# Calculated band gap, volume per atom and refractive index at 589 nm for crystals that contain tin

The table lists the band gap, volume per atom and refractive index at 589 nm of 11 crystals that contain tin, calculated with r2SCAN in VASP.

```
crystal        structure  band gap (eV)  volume per atom (Å³)  refractive index at 589 nm
ZnIn2SnSb4          Pmm2            0.0                  33.5                       3.737
ZnIn2SnSb4          Amm2            0.0                  33.4                       3.679
Mg2Ag4GeSnSe8         C2            0.8                  26.6                       3.027
Cu2HgSnSe4         I-42m            0.0                  24.7                       2.814
Si3Sn3P8              Pm            0.0                  23.6                       4.106
Cu2ZnSnSe4         I-42m            0.0                  23.1                       2.808
Ca6SiSnO2         P4/mmm            0.1                  21.7                       2.999
Cu2ZnSnS4           Ama2            0.0                  20.0                       2.646
Ba2NbSnO6          Fm-3m            0.0                  14.9                       1.879
SrSnO3            I4/mcm            2.5                  13.3                       2.020
FeNi6Sn           P4/mmm            0.0                  11.7                       2.377
```

There is a positive tendency: where the refractive index at 589 nm is higher, the volume per atom is usually larger. The tendency does not hold for Si3Sn3P8 and ZnIn2SnSb4 (Amm2). Although Si3Sn3P8 has a higher refractive index at 589 nm (4.106 against 3.679), its volume per atom is smaller (23.6 Å³ against 33.4 Å³). Crystals that contain oxygen, 3 in total, average 2.299 in refractive index at 589 nm, compared with 3.149 for the remaining ones.